# Computed volume per atom, Debye temperature and Young's modulus for crystals of space group P2/m

For 14 crystals of space group P2/m, the volume per atom, Debye temperature and Young's modulus were calculated with SevenNet-0 in SevenNet 0.13.0 and are given below.

| crystal | volume per atom (Å³) | elastic Debye temperature (K) | Young's modulus (GPa) |
|---|---|---|---|
| FeCo3 | 10.58 | 444.64 | 190 |
| TaNb3O8 | 12.21 | 461.26 | 181 |
| TiV3O8 | 10.41 | 594.23 | 179 |
| TaW3 | 16.63 | 209.01 | 130 |
| MgPbB4C4 | 11.60 | 475.15 | 129 |
| Mg3HgO4 | 11.13 | 405.01 | 124 |
| ScInO3 | 12.26 | 353.77 | 92 |
| Mn2ZnCoF8 | 13.02 | 365.57 | 73 |
| Mn3ZnF8 | 13.40 | 366.75 | 72 |
| ZrTaW2 | 18.14 | 139.50 | 50 |
| In6CoCu2Au3 | 21.10 | 150.71 | 41 |
| Ca4Li5Al3 | 24.27 | 319.89 | 32 |
| Ni3Ag3Au2Sn4 | 18.01 | 127.50 | 29 |
| Ca4Li7Al | 26.50 | 302.40 | 24 |

TiV3O8 has the highest Debye temperature in the table (594.23 K), and Ni3Ag3Au2Sn4 has the lowest Debye temperature (127.50 K). Debye temperature and volume per atom mostly move in opposite directions in this set.

Compare Ca4Li7Al and Ni3Ag3Au2Sn4: Debye temperature 302.40 K and 127.50 K, volume per atom 26.50 Å³ and 18.01 Å³. Despite the higher Debye temperature, Ca4Li7Al has the larger volume per atom. TaNb3O8 versus Mg3HgO4 is a further counterexample: the Debye temperature is higher for TaNb3O8 (461.26 K against 405.01 K), whereas the volume per atom is larger for TaNb3O8 (12.21 Å³ against 11.13 Å³). Splitting the table into the 4 crystals that contain oxygen and the rest gives mean Debye temperatures of 453.57 K and 290.11 K.